**Results for crystals that contain titanium: band gap and effective electron mass**

The table below holds the band gap and effective electron mass of 14 crystals that contain titanium, obtained from HSE06 calculations performed in VASP 6.6.1. Mean atomic masses follow from the composition and are not outputs of the calculations.

<table>
<tr><th>crystal</th><th>structure</th><th>band gap (eV)</th><th>mean atomic mass (u)</th><th>electron mass (mₑ)</th></tr>
<tr><td>Ba3Zr2TiO9</td><td>P-3m1</td><td>4.1</td><td>52.4</td><td>0.60</td></tr>
<tr><td>SrTiO3</td><td>cubic perovskite</td><td>3.3</td><td>36.7</td><td>0.57</td></tr>
<tr><td>TiNiGe</td><td>half-Heusler</td><td>0.9</td><td>59.7</td><td>0.63</td></tr>
<tr><td>TiO2</td><td>I4_1/amd</td><td>3.7</td><td>26.6</td><td>0.61</td></tr>
<tr><td>Ti2SiGeO8</td><td>I-4m2</td><td>4.4</td><td>27.0</td><td>3.04</td></tr>
<tr><td>BaTiO3</td><td>Amm2</td><td>3.9</td><td>46.6</td><td>0.80</td></tr>
<tr><td>TiIrSb</td><td>half-Heusler</td><td>1.7</td><td>120.6</td><td>0.63</td></tr>
<tr><td>TiZnO3</td><td>I4/mcm</td><td>3.1</td><td>32.2</td><td>0.33</td></tr>
<tr><td>MgTiO3</td><td>R3c</td><td>5.2</td><td>24.0</td><td>1.70</td></tr>
<tr><td>TiIrAs</td><td>half-Heusler</td><td>1.7</td><td>105.0</td><td>0.32</td></tr>
<tr><td>Ba2TiPbO6</td><td>Fm-3m</td><td>3.1</td><td>62.6</td><td>0.37</td></tr>
<tr><td>TiO2</td><td>P6_3/mmc</td><td>5.0</td><td>26.6</td><td>0.97</td></tr>
<tr><td>TiCu2HgS4</td><td>I-42m</td><td>1.3</td><td>63.0</td><td>0.64</td></tr>
<tr><td>SrTiO3</td><td>I4/mcm</td><td>3.4</td><td>36.7</td><td>0.57</td></tr>
</table>

- With 5.2 eV, MgTiO3 shows the largest band gap. TiNiGe shows the smallest, with 0.9 eV.
- In most cases, the mean atomic mass is lower where the band gap is larger.
- Compared with TiZnO3, Ba3Zr2TiO9 has a larger band gap, 4.1 eV against 3.1 eV, and nevertheless a higher mean atomic mass, 52.4 u against 32.2 u.
- The mean band gap is 3.9 eV among the 10 crystals that contain oxygen and 1.4 eV among the others.